## Films that contain copper: mean nearest-neighbour distance, work function and surface energy

For 15 films that contain copper, PBE calculations in VASP 6.6.1 yield the mean nearest-neighbour distance, work function and surface energy shown in the table.

```
crystal	crystal structure	film	mean nearest-neighbour distance (Å)	work function (eV)	surface energy (J/m²)
NiCuTe2(10-10)	P-3m1	14.3 Å	2.63	4.8	0.40
CuAgAu2Sn2(100)	Immm	6.1 Å	2.73	4.3	0.63
LaCuSb2(100)	P4/nmm	8.8 Å	2.80	3.7	0.75
Al3InCu2(110)	Fmm2	6.5 Å	2.57	4.4	0.84
Cu3Sn(100)	Pmmn	6.5 Å	2.63	4.6	0.88
NiCuAgSn(110)	F-43m	6.7 Å	2.65	4.6	0.89
InNiCu(11-20)	P3m1	6.3 Å	2.59	4.4	1.05
CuAu(110)	P4/mmm	4.0 Å	2.64	5.0	1.09
Cu3Pt(111)	Cu3Au type	6.5 Å	2.60	5.1	1.37
ScCuP2(100)	P4/nmm	5.4 Å	2.44	4.6	1.40
AlNiCu(11-20)	P3m1	5.4 Å	2.40	4.2	1.42
Al3NiCuIr(110)	P4mm	4.2 Å	2.50	4.8	1.52
Al3Ni2Cu2(001)	C2/m	5.9 Å	2.39	4.3	1.73
NiCu2(010)	Immm	7.2 Å	2.49	4.7	1.73
CuPt(11-20)	R-3m	8.2 Å	2.61	4.9	1.90
```

A larger mean nearest-neighbour distance usually goes with a lower surface energy in this set. The trend fails for CuPt(11-20) against ScCuP2(100): CuPt(11-20) leads in mean nearest-neighbour distance (2.61 Å against 2.44 Å), but its surface energy is higher (1.90 J/m² against 1.40 J/m²). The mean nearest-neighbour distance hardly separates NiCuTe2(10-10) (2.63 Å) from CuAu(110) (2.64 Å), while the surface energy does: 0.40 J/m² against 1.09 J/m².